Here we give the distance to the site's neighbours, density of states near the Fermi level and change in volume per atom for 9 point defects in crystals that contain hafnium. These are calculated values, obtained with PBE+D3(BJ) in VASP.

| crystal | crystal structure | defect | mean distance to neighbours (Å) | DOS within 0.4 eV of the Fermi level (states/eV per atom) | change in volume (%) |
|---|---|---|---|---|---|
| Hf2TeSe3 | P-3m1 | 16.7% N | 2.1564 | 0.392 | −9.74 |
| ZrHf2Te2Se4 | C2/m | 25% Sb | 2.9124 | 0.366 | −0.88 |
| ZrHfTe3Se | P3m1 | As-doped, cell of 36 atoms | 2.6271 | 0.299 | −0.79 |
| ZrHfNbS6 | Cm | 5.56% P | 2.5242 | 0.259 | −0.09 |
| ZrHfTe2S2 | P3m1 | 25% I | 2.9381 | 0.377 | 0.25 |
| Hf2SnTe6 | P-3m1 | Bi-doped, cell of 36 atoms | 3.0371 | 0.389 | 0.35 |
| Hf2TiSe6 | C2/m | 16.7% In | 2.7414 | 0.235 | 0.47 |
| ZrHfBr3Cl3 | P31m | 16.7% Se | 2.5504 | 0.134 | 1.12 |
| Hf2Te2SeS | P3m1 | La-doped, cell of 36 atoms | 3.2405 | 0.229 | 3.21 |

On the whole, the larger the change in volume per atom, the lower the density of states near the Fermi level. The rule does not hold for every pair. Although Bi-doped Hf2SnTe6 has the larger change in volume per atom (0.35 %, compared with −0.79 % for As-doped ZrHfTe3Se), its density of states near the Fermi level of 0.389 states/eV per atom is higher than the 0.299 states/eV per atom of As-doped ZrHfTe3Se. The change in volume per atom ranges from −9.74 % for Hf2TeSe3 with 16.7% N to 3.21 % for La-doped Hf2Te2SeS.